The following table holds calculated values of the mean nearest-neighbour distance, transverse speed of sound and maximum zone-centre phonon frequency without LO shift for 15 crystals of three elements. The calculations were done with SevenNet-l3i5+D3(BJ) in SevenNet.

\begin{tabular}{lrrrr}
\hline
crystal & structure & mean nearest-neighbour distance (Å) & transverse speed of sound (km/s) & max. phonon at Γ, no LO shift (cm⁻¹) \\
\hline
Ba2Hf7S16 & R-3 & 2.57 & 2.3 & 393.32 \\
HfSiC2 & P3m1 & 1.95 & 2.4 & 859.23 \\
CdSnO3 & R32 & 2.13 & 2.5 & 611.04 \\
ScInO3 & Cm & 2.07 & 2.7 & 637.46 \\
Y3SbO6 & R3 & 2.23 & 2.7 & 578.05 \\
GaIn4P5 & I-4 & 2.46 & 2.7 & 333.44 \\
ScIn3O6 & R3 & 2.11 & 3.1 & 600.10 \\
YGaO3 & R32 & 2.08 & 3.3 & 623.41 \\
Ti2Si3C5 & R3m & 1.91 & 3.7 & 893.98 \\
HfGeO4 & Cmmm & 1.94 & 3.7 & 775.59 \\
MgTiO3 & C2/m & 1.90 & 4.1 & 851.81 \\
ZnSiN2 & R3m & 1.78 & 4.2 & 1045.52 \\
MgTiO3 & cubic perovskite & 2.07 & 4.9 & 638.91 \\
ScAl3O6 & R3 & 1.89 & 5.4 & 719.04 \\
ZrSi5N8 & R-3m & 1.84 & 6.2 & 932.04 \\
\hline
\end{tabular}

The transverse speed of sound is highest for ZrSi5N8 (6.2 km/s) and lowest for Ba2Hf7S16 (2.3 km/s). A tendency can be seen for the mean nearest-neighbour distance to be smaller where the transverse speed of sound is higher.

Against this tendency, ScIn3O6 has a higher transverse speed of sound than HfSiC2 (3.1 km/s against 2.4 km/s) and still a larger mean nearest-neighbour distance (2.11 Å against 1.95 Å). Likewise, MgTiO3 (cubic perovskite) does not follow the tendency when set beside Ti2Si3C5. At 4.9 km/s, its transverse speed of sound is higher than the 3.7 km/s of Ti2Si3C5, while its mean nearest-neighbour distance (2.07 Å) is larger than that of Ti2Si3C5 (1.91 Å).